### Germanium-doped crystals, computed change in volume per atom and substitution energy

The table lists the change in volume per atom and substitution energy of 17 germanium-doped crystals, calculated with PET-OMat-S in UPET 0.3.1.

```
crystal    crystal structure                                                             defect  change in volume (%)  substitution energy (eV)
ScAlO3                   R32                                         Ge-doped, cell of 40 atoms                  0.20                     4.362
CsAlO2              I4_1/amd  Ge-doped, −1% biaxial strain in the (001) plane, cell of 32 atoms                  0.61                     4.289
Al2O3                   C2/m                                         Ge-doped, cell of 60 atoms                 -0.10                     3.910
Be4NiSi                F-43m                                         Ge-doped, cell of 24 atoms                  6.18                     2.564
Al3Ga3PN5               P3m1                                         Ge-doped, cell of 36 atoms                  1.10                     2.285
TaAl5Rh4              P4/mmm                                         Ge-doped, cell of 40 atoms                  0.37                     1.724
AlIn2As3                P3m1                                         Ge-doped, cell of 48 atoms                  0.06                     1.063
W2MoSi6                 Immm                                         Ge-doped, cell of 27 atoms                  0.69                     0.727
In2SbAs                  R3m                                         Ge-doped, cell of 28 atoms                 -1.42                     0.655
AlIn2SbP2              I-4m2                                         Ge-doped, cell of 30 atoms                 -1.10                     0.627
CoNi2Si6               P-3m1                                         Ge-doped, cell of 36 atoms                  0.87                     0.621
CoNi3Si8                Cmmm                                         Ge-doped, cell of 24 atoms                  1.24                     0.576
SnF2                P4_12_12                                         Ge-doped, cell of 24 atoms                 -1.15                     0.537
Au5Sn                    R32                                         Ge-doped, cell of 24 atoms                 -1.02                     0.505
CdSiP2                 I-42d                                         Ge-doped, cell of 32 atoms                  0.78                     0.442
ScNiSb          half-Heusler                                         Ge-doped, cell of 24 atoms                 -1.24                     0.439
TiAlCo2              Heusler                                         Ge-doped, cell of 32 atoms                  0.21                     0.367
```

Ge-doped ScAlO3 has the highest substitution energy in the table (4.362 eV), and Ge-doped TiAlCo2 has the lowest substitution energy (0.367 eV). No clear relation between the substitution energy and the change in volume per atom is seen in this table. The 3 crystals that contain oxygen have a mean substitution energy of 4.187 eV, the others one of 0.938 eV. Defects are neutral. Energies refer to atoms exchanged with the pure elements.